Computed formation energy and net spin moment per atom across crystals that contain oxygen

Each of the 7 crystals that contain oxygen in the table was calculated with PBEsol in SIESTA, and the columns give the resulting formation energy and net spin moment per atom.

```
crystal                 formation energy (eV/atom)  net moment per atom (μB)
NaVO2 (C2/m)                                -2.246                     0.000
NbFeO4 (I-4m2)                              -2.164                     0.000
TaFeO4 (I-4m2)                              -2.294                     0.000
TiVO4 (I4_1md)                              -2.845                     0.167
Ba4Co2Cu4Se3SO4 (Amm2)                      -1.377                     0.228
Ba2RuPbO6 (P4/mmm)                          -1.857                     0.281
Fe5NiO8 (R-3m)                              -1.215                     1.628
```

Crystals with a higher formation energy mostly have a larger net spin moment per atom as well, though not without exception. NaVO2 has a higher formation energy than TiVO4 (-2.246 eV/atom against -2.845 eV/atom), yet its net spin moment per atom is smaller: 0.000 μB against 0.167 μB.